## Survey of crystals of four elements: elastic constant C11 and formation energy

Each of the 12 crystals of four elements in the table has its elastic constant C11 and formation energy from a calculation with PET-OMat-S, run in UPET.

| crystal | C11 (GPa) | formation energy (eV/atom) |
|---|---|---|
| Co3NiCu3Ag (P-6m2) | 243 | 0.222 |
| HgSiPN (P3m1) | 134 | 0.128 |
| KCuWN2 (P-4m2) | 51 | 0.126 |
| AlCu5AgSn (R3m) | 182 | -0.006 |
| Zn2NiAuGe2 (R3m) | 116 | -0.135 |
| Ni4CuPdSn2 (R-3m) | 240 | -0.186 |
| AlGaInN3 (P4mm) | 445 | -0.235 |
| AlGa5SbP5 (P3m1) | 123 | -0.361 |
| CdPb4Te4S (R3m) | 49 | -0.403 |
| Al4SbAsP2 (R3m) | 116 | -0.416 |
| TiNbAl2Ni4 (P4/mmm) | 261 | -0.532 |
| Ta2NbCN2 (P-6m2) | 558 | -0.915 |

The elastic constant C11 does not follow the formation energy in any clear way within this set. Among the 4 crystals that contain copper, the mean formation energy is 0.039 eV/atom. The other crystals give a mean of -0.359 eV/atom.